## Substitution energy, distance to the site's neighbours and change in volume per atom of point defects in crystals that contain oxygen

PBEsol calculations in VASP 6.6.1 give the substitution energy, distance to the site's neighbours and change in volume per atom of the 12 point defects in crystals that contain oxygen listed here.

\begin{tabular}{lrrrrr}
\hline
crystal & crystal structure & defect & substitution energy (eV) & mean distance to neighbours (Å) & change in volume (\%) \\
\hline
Ba2LaTaCu2O8 & P4/mmm & Ga-doped, cell of 28 atoms & -2.552 & 1.9512 & 0.81 \\
MnO2 & P4\_2/mnm & Al-doped, cell of 24 atoms & -2.441 & 1.8806 & -0.25 \\
In3BiO6 & R3 & Mo-doped, cell of 30 atoms & 0.895 & 2.0930 & -1.00 \\
Mg2ZnCoO4 & Pmm2 & Sb-doped, cell of 32 atoms & 1.158 & 2.2542 & 4.75 \\
HfTiO4 & I-4m2 & Nb-doped, −1.6\% biaxial strain in the (001) plane, cell of 30 atoms & 1.358 & 1.9857 & 1.03 \\
HfTi3O8 & P2 & Nb-doped, cell of 24 atoms & 1.560 & 2.0088 & 1.75 \\
K2CdSe2O6 & R-3m & Bi-doped, cell of 44 atoms & 2.247 & 2.0091 & 2.40 \\
ZnCuO2 & P3m1 & N-doped, cell of 36 atoms & 2.707 & 1.8698 & -0.35 \\
Ga2O3 & R-3c & Zn-doped, cell of 40 atoms & 3.054 & 2.0675 & 0.46 \\
SnO2 & P4\_2/mnm & Co-doped, cell of 24 atoms & 3.643 & 1.9157 & -3.65 \\
ZrSiO4 & I4\_1/amd & Se-doped, cell of 48 atoms & 6.726 & 2.1036 & 3.08 \\
SrHfO3 & I4/mcm & P-doped, cell of 30 atoms & 7.689 & 2.4703 & 4.19 \\
\hline
\end{tabular}

Distance to the site's neighbours and change in volume per atom tend to rise together, with a larger distance to the site's neighbours mostly paired with a larger change in volume per atom. One exception is Mo-doped In3BiO6. Its distance to the site's neighbours is larger than that of Ga-doped Ba2LaTaCu2O8, 2.0930 Å against 1.9512 Å, but its change in volume per atom is smaller, -1.00 % against 0.81 %. Each defect is neutral, and its energy counts atoms as exchanged with the pure elements.